## On the elastic constant C12 and Young's modulus of crystals of space group R-3m

The following table gives the calculated elastic constant C12 and Young's modulus of 16 crystals of space group R-3m. The calculations were carried out with PET-OMat-S in UPET.

| crystal | C12 (GPa) | Young's modulus (GPa) |
|---|---|---|
| Ru4Mo3 | 203 | 279 |
| ZrTa6C7 | 165 | 453 |
| Fe2Ni2AsP | 141 | 169 |
| FeRuSi4 | 140 | 107 |
| Ti4VC5 | 137 | 418 |
| Ti2NbAlRu4 | 135 | 280 |
| Fe2Co4AgSi | 133 | 202 |
| CrCo3 | 115 | 236 |
| MnFe4Ni2 | 113 | 131 |
| Mn2Ni3O5 | 111 | 215 |
| Li2ScVRh4 | 104 | 139 |
| ZrNiSi4 | 97 | 161 |
| Sr3Mn2O8 | 51 | 85 |
| LiAsSe2 | 27 | 68 |
| MoSn3S8 | 17 | 54 |
| PtSn3Se8 | 17 | 47 |

In general, a higher elastic constant C12 is accompanied by a higher Young's modulus, although the relation is not strict. The tendency does not hold for FeRuSi4 and Mn2Ni3O5. Here FeRuSi4 has the higher elastic constant C12 (140 GPa, against 111 GPa for Mn2Ni3O5), but its Young's modulus, 107 GPa, is lower than the 215 GPa found for Mn2Ni3O5.